Let's look at 13 crystals of space group P4/nmm. We use VASP with PBEsol to calculate their mean nearest-neighbour distance, formation energy and density, and the table sums them up. One column is not a calculated result: the mean atomic mass, which we read off the formula.

| crystal | mean nearest-neighbour distance (Å) | formation energy (eV/atom) | density (g/cm³) | mean atomic mass (u) |
|---|---|---|---|---|
| ReMoO6 | 1.844 | -1.8325 | 5.8 | 47.3 |
| NbVC | 2.046 | -0.5247 | 7.2 | 52.0 |
| Mn2AlCo4Ge | 2.431 | -0.3271 | 8.2 | 55.7 |
| YMnSi | 2.564 | -0.6224 | 5.4 | 57.3 |
| Ge2SeS | 2.671 | -0.2454 | 5.2 | 64.1 |
| BaNiS2 | 2.479 | -1.2988 | 5.2 | 65.0 |
| LuFePO | 2.164 | -2.1334 | 8.6 | 69.4 |
| Cd2SeS | 2.696 | -0.4922 | 6.6 | 84.0 |
| HfRhSiP | 2.538 | -0.8575 | 9.3 | 85.1 |
| Sn2SeS | 2.872 | -0.4438 | 5.8 | 87.1 |
| NaPbAs | 2.939 | -0.1040 | 5.7 | 101.7 |
| Ta2Cu3 | 2.580 | 0.0851 | 13.1 | 110.5 |
| InBiTeO | 2.736 | -0.5428 | 8.2 | 116.8 |

NaPbAs has the largest mean nearest-neighbour distance in the table, 2.939 Å, and ReMoO6 has the smallest, 1.844 Å. If we compare any two crystals, the one with the larger mean nearest-neighbour distance most often has the higher mean atomic mass as well. One exception shows up with YMnSi and LuFePO: YMnSi has the larger mean nearest-neighbour distance (2.564 Å against 2.164 Å), and still its mean atomic mass is lower, 57.3 u against 69.4 u. Compare Cd2SeS and InBiTeO. Their mean nearest-neighbour distance is nearly equal (2.696 Å and 2.736 Å), while their mean atomic mass is clearly apart (84.0 u and 116.8 u).